The table lists the band gap and volume per atom of 9 crystals with the wurtzite structure, calculated with r2SCAN in VASP. The mean atomic mass is not a calculated result but follows directly from the chemical formula.

| crystal | band gap (eV) | mean atomic mass (u) | volume per atom (Å³) |
|---|---|---|---|
| PbTe | 1.4 | 167.40 | 42.99 |
| PbSe | 1.5 | 143.09 | 36.02 |
| InAs | 0.1 | 94.87 | 28.53 |
| GaP | 1.7 | 50.35 | 20.25 |
| PbO | 2.0 | 111.60 | 21.47 |
| BBi | 0.2 | 109.89 | 20.63 |
| AlAs | 2.1 | 50.95 | 22.89 |
| PbS | 1.7 | 119.63 | 32.42 |
| AgI | 1.8 | 117.39 | 35.44 |

The largest band gap in the set belongs to AlAs, at 2.1 eV, while InAs has the smallest band gap, at 0.1 eV. The band gap and the mean atomic mass show no clear relation in this set. Along the series PbO 2.0 eV, PbS 1.7 eV, PbSe 1.5 eV, PbTe 1.4 eV, each step down the group lowers the band gap.